The table below lists the maximum atomic spin moment and gap between filled and empty levels of 9 point defects in crystals that contain gallium, all calculated with r2SCAN in VASP.

| crystal | crystal structure | defect | max. spin moment of an atom (μB) | gap between filled and empty levels (eV) |
|---|---|---|---|---|
| ScGa5N6 | R3 | N interstitial, cell of 25 atoms | 0.45 | 0.75 |
| AlGaIn6N8 | P3m1 | N interstitial, cell of 33 atoms | 0.45 | 0.00 |
| GaP | zinc blende | Ta-doped, cell of 32 atoms | 1.07 | 0.68 |
| AlGa5Sb6 | P3m1 | Ga vacancy (site 1 of 5), cell of 35 atoms | 0.12 | 0.00 |
| GaInTe2 | I4/mcm | Mn-doped, cell of 32 atoms | 4.77 | 0.00 |
| AlGa3O6 | R3 | Al vacancy, cell of 39 atoms | 0.51 | 0.19 |
| GaFe2AgTe4 | I-42m | Rh-doped, cell of 32 atoms | 3.30 | 0.05 |
| Al2Ga3N5 | I-4m2 | 25% Zn | 0.14 | 0.00 |
| Al2Ga3As5 | R3m | Fe-doped, cell of 30 atoms | 3.60 | 0.16 |

In this table the gap between filled and empty levels and the maximum atomic spin moment show no clear relation to each other. Splitting the table helps here: the 3 crystals that contain nitrogen reach a mean maximum atomic spin moment of 0.35 μB, and the remaining ones 2.23 μB.